### Crystals that contain titanium: density and band gap

Here we collect 9 crystals that contain titanium. For each, the density and band gap were calculated with PBEsol+U, using VASP 6.6.1.

| crystal | structure | density (g/cm³) | band gap (eV) |
|---|---|---|---|
| TiO2 | Fd-3m | 1.73 | 3.62 |
| Ca2Ti2O5 | P4/mmm | 3.84 | 0.00 |
| CaTiO3 | cubic perovskite | 3.89 | 2.21 |
| YTiSi | P4/nmm | 4.57 | 0.00 |
| SrTiO3 | cubic perovskite | 5.05 | 2.15 |
| Sr2TiSnO6 | P4/mmm | 5.67 | 2.40 |
| TiAg2MoO6 | P4/mmm | 6.44 | 0.00 |
| Ba2HfTiO6 | Amm2 | 7.25 | 2.36 |
| LuTiSi | P4/nmm | 7.35 | 0.00 |

For this set of crystals, the density and the band gap vary without any clear link between them. The density of Ba2HfTiO6 (7.25 g/cm³) is close to that of LuTiSi (7.35 g/cm³). Their band gap, however, is quite different, 2.36 eV for Ba2HfTiO6 and 0.00 eV for LuTiSi.

Calculations of this kind do not tell us whether all of these crystals can actually be made. Some of them exist only on paper.